# A table of basal-plane lattice thermal conductivity at 300 K and shear modulus for crystals of space group I-4m2

Each of the 11 crystals of space group I-4m2 in this table has its basal-plane lattice thermal conductivity at 300 K and shear modulus from a PBEsol calculation run in VASP 6.6.1.

```
crystal      basal-plane lattice thermal conductivity at 300 K (W/(m K))  shear modulus (GPa)
Ga3P2N                                                             30.24                   61
Si4GeSn                                                            36.12                   50
Ga3SbP2                                                            24.46                   43
Ga3SbAs2                                                           21.89                   37
Al2InSbP2                                                          27.69                   35
Al2InAs3                                                           21.57                   34
Zn2CdS3                                                            14.51                   27
AlGa2In2Sb5                                                        12.38                   25
Zn2CdSeS2                                                          13.31                   25
In2CuAsTe2                                                          9.98                   22
Cd2HgSeS2                                                           2.37                   16
```

A higher basal-plane lattice thermal conductivity at 300 K generally goes with a higher shear modulus here, although individual crystals may not follow it. Si4GeSn and Ga3P2N do not fit the pattern. The basal-plane lattice thermal conductivity at 300 K of Si4GeSn, 36.12 W/(m K), is higher than that of Ga3P2N, 30.24 W/(m K), but its shear modulus is lower: 50 GPa versus 61 GPa. A mean basal-plane lattice thermal conductivity at 300 K of 10.06 W/(m K) for the 3 crystals that contain sulfur stands against 23.04 W/(m K) for all the others. Across the table, basal-plane lattice thermal conductivities at 300 K run from 2.37 W/(m K) for Cd2HgSeS2 to 36.12 W/(m K) for Si4GeSn.